Computed maximum gap near the Fermi level, defect formation energy, outward shift of the neighbours and maximum atomic spin moment for niobium vacancies in crystals that contain oxygen

You'll find 9 niobium vacancies in crystals that contain oxygen listed below together with their maximum gap near the Fermi level, defect formation energy, outward shift of the neighbours and maximum atomic spin moment, each calculated with PBE using VASP.

| crystal | crystal structure | defect | max. gap near the Fermi level (eV) | defect formation energy (eV) | mean outward shift of neighbours (Å) | max. spin moment of an atom (μB) |
|---|---|---|---|---|---|---|
| NaLiNb2O6 | R3 | Nb vacancy (3-fold site), cell of 39 atoms | 2.5 | 14.24 | 0.76 | 0.56 |
| YNbO4 | P2_1 | Nb vacancy, cell of 23 atoms | 2.0 | 14.34 | 0.30 | 0.52 |
| LiNbO3 | R-3 | Nb vacancy, cell of 39 atoms | 2.6 | 15.87 | 0.50 | 0.81 |
| KNbO3 | R3m | Nb vacancy, cell of 34 atoms | 2.1 | 16.30 | 0.28 | 0.69 |
| La3NbO7 | Cmcm | Nb vacancy, cell of 43 atoms | 2.9 | 16.50 | 0.31 | 0.56 |
| NbBO4 | I4_1/amd | Nb vacancy, cell of 35 atoms | 1.7 | 16.67 | 0.10 | 0.52 |
| K3TaNb2O9 | P4mm | Nb vacancy (site 1 of 2), cell of 29 atoms | 1.2 | 16.81 | 0.13 | 0.58 |
| Li2NbSbO6 | R3 | Nb vacancy, cell of 39 atoms | 1.9 | 16.97 | 0.16 | 0.56 |
| Na2TaNbO6 | R-3 | Nb vacancy, cell of 39 atoms | 1.7 | 17.32 | 0.02 | 0.49 |

On the whole, crystals with a higher defect formation energy have a smaller outward shift of the neighbours, though not without exceptions. There are exceptions, such as the Nb vacancy in Li2NbSbO6 compared with the Nb vacancy in NbBO4. The defect formation energy is higher for the Nb vacancy in Li2NbSbO6, at 16.97 eV rather than 16.67 eV, and yet the outward shift of the neighbours is larger, at 0.16 Å rather than 0.10 Å. The Nb vacancy in NaLiNb2O6 and the Nb vacancy in YNbO4 have almost the same defect formation energy (14.24 eV and 14.34 eV), but their outward shift of the neighbours differs clearly (0.76 Å against 0.30 Å).